The table lists maximum shift of a host atom, outward shift of the neighbours and defect formation energy for 9 point defects in crystals that contain lithium, all calculated with PET-OMat-S+D3(BJ) in UPET.

| crystal | crystal structure | defect | max. shift of a host atom (Å) | mean outward shift of neighbours (Å) | defect formation energy (eV) |
|---|---|---|---|---|---|
| Li4CdP2 | R-3m | P-on-Cd antisite, cell of 28 atoms | 0.515 | −0.458 | 0.4 |
| Li2MgPb | P6_3/mmc | Mg vacancy, cell of 23 atoms | 0.248 | −0.152 | 0.9 |
| LiInTe2 | I-42d | Li-on-In antisite, cell of 32 atoms | 0.140 | −0.106 | 1.1 |
| LiHgP | R3m | P vacancy, +3% biaxial strain in the (111) plane, cell of 23 atoms | 0.734 | 0.002 | 1.2 |
| Li16TaNbP8O | R3 | Li vacancy (site 3 of 8), cell of 26 atoms | 0.372 | 0.184 | 2.2 |
| Na3Li3I2Cl4 | P2/m | Cl vacancy (site 1 of 2), cell of 23 atoms | 0.227 | 0.066 | 4.9 |
| Li5CuSO2 | P4/mmm | S vacancy, cell of 35 atoms | 0.113 | 0.027 | 5.5 |
| Li3AlGa2O6 | C2/m | Ga-on-Li antisite (site 2 of 2), cell of 36 atoms | 0.143 | 0.128 | 5.7 |
| Li2GeTeO6 | R3 | Te vacancy, cell of 39 atoms | 0.433 | 0.185 | 12.2 |

With 12.2 eV, the Te vacancy in Li2GeTeO6 has the highest defect formation energy in the table, while the P-on-Cd antisite in Li4CdP2 has the lowest, 0.4 eV. On the whole, the crystals with a higher defect formation energy are also those with a larger outward shift of the neighbours, with some exceptions.

Compare the S vacancy in Li5CuSO2 with the Li vacancy in Li16TaNbP8O: the S vacancy in Li5CuSO2 has the higher defect formation energy, 5.5 eV against 2.2 eV, and still its outward shift of the neighbours (0.027 Å) is smaller than that of the Li vacancy in Li16TaNbP8O (0.184 Å). On average, the defect formation energy is 6.4 eV for the 4 crystals that contain oxygen and 1.7 eV for the others. The defects are neutral, and their energies are for atoms exchanged with the pure elements.